Crystals that contain oxygen: band gap and mean nearest-neighbour distance

The following table presents calculated values of the band gap and mean nearest-neighbour distance for 11 crystals that contain oxygen. The calculations were performed in SIESTA with LDA.

\begin{tabular}{lrrr}
\hline
crystal & structure & band gap (eV) & mean nearest-neighbour distance (Å) \\
\hline
Rb2NbSbO6 & Fm-3m & 1.705 & 2.1589 \\
TaSn2SbO6 & I4/m & 0.506 & 2.1112 \\
Mg5CdO6 & P-6m2 & 1.880 & 2.0546 \\
Ba3SrO4 & Pm-3m & 1.810 & 2.6814 \\
ZrTi3O8 & C222 & 2.216 & 1.9252 \\
Re2MoO9 & P4/mmm & 0.000 & 1.8568 \\
Li3PO4 & Pmn2\_1 & 6.166 & 1.6824 \\
Li8S3O & Pm-3m & 3.031 & 2.2206 \\
Al3GaPb2O8 & P1 & 3.576 & 1.8443 \\
SrZrO3 & P4mm & 3.260 & 2.1579 \\
TaAgO3 & R-3c & 1.655 & 2.0453 \\
\hline
\end{tabular}

There is no evident relation in this table between the mean nearest-neighbour distance of a crystal and its band gap.